Computed mean nearest-neighbour distance, density of states near the Fermi level and Fermi velocity across elemental crystals

This brief covers 20 elemental crystals. Their mean nearest-neighbour distance, density of states near the Fermi level and Fermi velocity were calculated with SCAN, run in GPAW 26.7.0.

```
crystal  structure  mean nearest-neighbour distance (Å)  DOS within 0.2 eV of the Fermi level (states/eV per atom)  mean Fermi velocity (×10⁵ m/s)
Ni             bcc                               2.3897                                                      0.992                           4.324
Si        I4_1/amd                               2.4616                                                      0.330                          12.981
Si           Pm-3m                               2.5143                                                      0.403                          13.659
Os             hcp                               2.6372                                                      0.521                           8.697
Ge           Pm-3m                               2.6737                                                      0.448                          14.913
Nb             hcp                               2.8378                                                      1.335                           5.044
Ta             bcc                               2.8392                                                      1.290                           6.264
Au             hcp                               2.8793                                                      0.289                          13.462
Ga          I4/mmm                               2.8941                                                      0.345                          17.354
Au             fcc                               2.9096                                                      0.276                          13.908
Zr             bcc                               3.0893                                                      1.676                           4.058
Sc             hcp                               3.2264                                                      1.941                           2.324
Bi           Pm-3m                               3.2278                                                      0.523                          17.895
In             fcc                               3.3226                                                      0.439                          15.088
Sb             fcc                               3.3511                                                      0.675                          14.260
Tl             bcc                               3.3666                                                      0.452                          12.653
Tl             hcp                               3.3999                                                      0.404                          11.405
Y              hcp                               3.5507                                                      1.881                           2.760
La             bcc                               3.6710                                                      2.714                           2.998
Ba             bcc                               4.3813                                                      1.221                           3.906
```

Values of Fermi velocity range from 2.324 ×10⁵ m/s for Sc to 17.895 ×10⁵ m/s for Bi. The density of states near the Fermi level and the Fermi velocity broadly run in opposite directions: crystals with a higher density of states near the Fermi level generally have a lower Fermi velocity. Bi and Si (I4_1/amd) run against this: Bi has the higher density of states near the Fermi level (0.523 states/eV per atom against 0.330 states/eV per atom), yet its Fermi velocity is higher, 17.895 ×10⁵ m/s against 12.981 ×10⁵ m/s. A further exception is Sb against Tl (hcp). Sb has the higher density of states near the Fermi level (0.675 states/eV per atom against 0.404 states/eV per atom), yet its Fermi velocity, at 14.260 ×10⁵ m/s, is higher than the 11.405 ×10⁵ m/s of Tl (hcp). Compare Os and Bi: close in density of states near the Fermi level (0.521 states/eV per atom, 0.523 states/eV per atom), they are well apart in Fermi velocity (8.697 ×10⁵ m/s, 17.895 ×10⁵ m/s).